### Computed density of states near the Fermi level and density of states at the Fermi level, crystals that contain oxygen

Entries: 7 crystals that contain oxygen. Columns: density of states near the Fermi level and density of states at the Fermi level, as calculated with PBE in CP2K. Before these runs, all structures were relaxed using PBEsol. Mean atomic mass comes from the formula alone, not from the calculations.

```
crystal    structure  DOS within 0.2 eV of the Fermi level (states/eV per atom)  mean atomic mass (u)  DOS at the Fermi level (states/eV per atom)
VPb2BiO6      P4/mmm                                                        0.1                  77.0                                          0.1
NbPb2BiO6     P4/mmm                                                        0.2                  81.2                                          0.2
Sr2ZrRuO6       I4/m                                                        0.3                  46.4                                          0.3
RuO2          rutile                                                        0.6                  44.4                                          0.6
TiNbO4          Cmmm                                                        0.6                  34.1                                          0.6
Sr2TiRuO6       I4/m                                                        0.6                  42.0                                          0.2
RuO2        I4_1/amd                                                        0.7                  44.4                                          0.7
```

RuO2 (I4_1/amd) has the highest density of states at the Fermi level (0.7 states/eV per atom), VPb2BiO6 the lowest (0.1 states/eV per atom). Crystals with a higher density of states at the Fermi level mostly have a higher density of states near the Fermi level. Sr2ZrRuO6 and Sr2TiRuO6 run against this: Sr2ZrRuO6 has the higher density of states at the Fermi level (0.3 states/eV per atom against 0.2 states/eV per atom), yet its density of states near the Fermi level is lower, 0.3 states/eV per atom against 0.6 states/eV per atom.